### Maximum gap near the Fermi level and maximum atomic spin moment across point defects in crystals that contain oxygen

The table below lists the maximum gap near the Fermi level and maximum atomic spin moment of 11 point defects in crystals that contain oxygen, all calculated with MS1 in VASP 6.6.1. Structure relaxation was done separately with r2SCAN before the calculations shown here.

```
crystal,crystal structure,defect,max. gap near the Fermi level (eV),max. spin moment of an atom (μB)
SrSiO3,cubic perovskite,"H-doped, cell of 40 atoms",2.315,0.3
Y3TaO7,Cmcm,"Hf-doped, cell of 44 atoms",2.968,0.5
HfO2,P2_1/c,"Na-doped, cell of 24 atoms",3.475,0.7
SrTiO3,I4/mcm,"Ba-doped, cell of 40 atoms",1.548,0.3
Mg14Ge5O24,Pbam,"Mg vacancy (site 6 of 6), cell of 85 atoms",3.298,0.5
ScTaO4,P2/c,"Hf-doped, cell of 24 atoms",4.390,0.2
In2Si2O7,Fd-3m,"Zn-doped, cell of 44 atoms",2.542,0.1
In2O3,R-3c,"Be-doped, cell of 30 atoms",1.283,0.3
CaO,rock salt,"As-doped, cell of 32 atoms",2.816,0.3
Mg2VO3,Immm,"V vacancy, cell of 47 atoms",2.040,2.5
Ga2O3,C2/m,"Ca-doped, cell of 30 atoms",2.606,0.2
```

The maximum gap near the Fermi level ranges from 1.283 eV for Be-doped In2O3 up to 4.390 eV for Hf-doped ScTaO4. In this table the maximum gap near the Fermi level and the maximum atomic spin moment show no clear relation to each other.